## Ionisation energy, electron affinity and band gap computed for films with (100) faces

The following table gives calculated ionisation energy, electron affinity and band gap for 20 films with (100) faces. The calculations used HSEsol and were carried out with VASP 6.6.1. All calculations start from structures previously relaxed with PBEsol.

| crystal | crystal structure | film | ionisation energy (eV) | electron affinity (eV) | band gap (eV) |
|---|---|---|---|---|---|
| SiGeSn(100) | C2/m | 18.6 Å, H-capped | 4.75 | 3.88 | 0.87 |
| Pb2SeS(100) | Pmn2_1 | 6.4 Å | 4.81 | 3.89 | 0.92 |
| Pb4TeSe3(100) | C2/m | 21.4 Å | 5.41 | 4.49 | 0.93 |
| NaZnP(100) | P4/nmm | 12.0 Å | 4.16 | 2.69 | 1.47 |
| SnPb2S3(100) | Immm | 8.3 Å | 4.88 | 3.38 | 1.50 |
| Si2Sn(100) | I4_1/amd | 6.1 Å, H-capped | 4.92 | 3.39 | 1.52 |
| GaIn2As3(100) | Imm2 | 8.4 Å | 5.36 | 3.74 | 1.62 |
| In4SbPN2(100) | – | 8 Å, Sb at the surface | 5.63 | 3.95 | 1.68 |
| GaInS2(100) | Pmn2_1 | 7.6 Å | 6.26 | 4.50 | 1.76 |
| SiGe(100) | Pmma | 7.9 Å, H-capped | 5.01 | 3.16 | 1.85 |
| Al2AsP(100) | Pmn2_1 | 7.9 Å | 6.09 | 4.22 | 1.87 |
| YSc2InN4(100) | I-4m2 | 11.6 Å | 4.33 | 2.40 | 1.93 |
| GaInP2(100) | Pmn2_1 | 4.0 Å | 6.18 | 3.50 | 2.68 |
| TiSiO4(100) | Cmmm | 12.5 Å | 8.78 | 6.04 | 2.74 |
| Si5Ge(100) | Imm2 | 3.9 Å, H-capped | 5.56 | 2.72 | 2.84 |
| TiO2(100) | – | 12 Å, O at the surface | 7.06 | 3.91 | 3.15 |
| BaZnSO(100) | Cmcm | 9.8 Å | 5.33 | 2.12 | 3.21 |
| ZrO2(100) | P4_2/nmc | 5.4 Å | 5.73 | 1.68 | 4.05 |
| SiGeO4(100) | P-42_1m | 4.3 Å | 10.01 | 5.04 | 4.98 |
| SiO2(100) | rutile | 18.9 Å | 9.96 | 3.49 | 6.47 |

- The ionisation energy and the band gap broadly increase together: where the ionisation energy is higher, the band gap is usually larger.
- Pb4TeSe3(100) and YSc2InN4(100) run against the tendency: with an ionisation energy of 5.41 eV against 4.33 eV, Pb4TeSe3(100) has the higher ionisation energy, whereas its band gap, 0.93 eV against 1.93 eV, is smaller.
- Another exception is found for GaInS2(100) and BaZnSO(100). Of the two, GaInS2(100) has the higher ionisation energy, at 6.26 eV against 5.33 eV, while its band gap (1.76 eV) is smaller than that of BaZnSO(100) (3.21 eV).
- Although their ionisation energy is almost equal, 5.41 eV for Pb4TeSe3(100) and 5.33 eV for BaZnSO(100), the band gap differs markedly: 0.93 eV against 3.21 eV.